In this example we consider 14 films with (001) faces. For each of them the mean nearest-neighbour distance and surface energy were calculated at the PET-MAD-S 1.6 level using UPET, and the results are collected in the following table.

| crystal | crystal structure | film | mean nearest-neighbour distance (Å) | surface energy (J/m²) |
|---|---|---|---|---|
| ScB12(001) | Fm-3m | 7.4 Å | 1.7254 | 3.8 |
| WMoC(001) | P2_1/c | 6.1 Å | 2.0659 | 3.3 |
| Co2MoB4(001) | Immm | 18.5 Å | 1.9207 | 2.4 |
| SiO2(001) | P4_12_12 | 5.1 Å | 1.5636 | 2.2 |
| WSi2(001) | I4/mmm | 15.7 Å | 2.5663 | 2.2 |
| Ti3Sn(001) | Cmcm | 4.7 Å | 2.7661 | 1.7 |
| LaRhO3(001) | Pnma | 8.1 Å | 2.0827 | 1.5 |
| Ti2NbN3(001) | I4/mmm | 19.2 Å | 2.1030 | 1.3 |
| TiN(001) | rock salt | 8.4 Å | 2.0452 | 1.3 |
| TaNO(001) | C2/m | 12.9 Å | 1.9346 | 1.2 |
| GaW4S8(001) | F-43m | 4.9 Å | 2.3267 | 0.5 |
| GeO2(001) | C2/m | 19.2 Å | 1.7943 | 0.5 |
| CrPbO4(001) | P2_1/c | 10.4 Å | 1.7713 | 0.3 |
| NaAsF6(001) | Fm-3m | 4.0 Å | 1.7999 | 0.2 |

In this table, surface energy and mean nearest-neighbour distance show no clear relation to each other. Among these crystals, the mean nearest-neighbour distance is largest for Ti3Sn(001) and smallest for SiO2(001), with values of 2.7661 Å and 1.5636 Å respectively.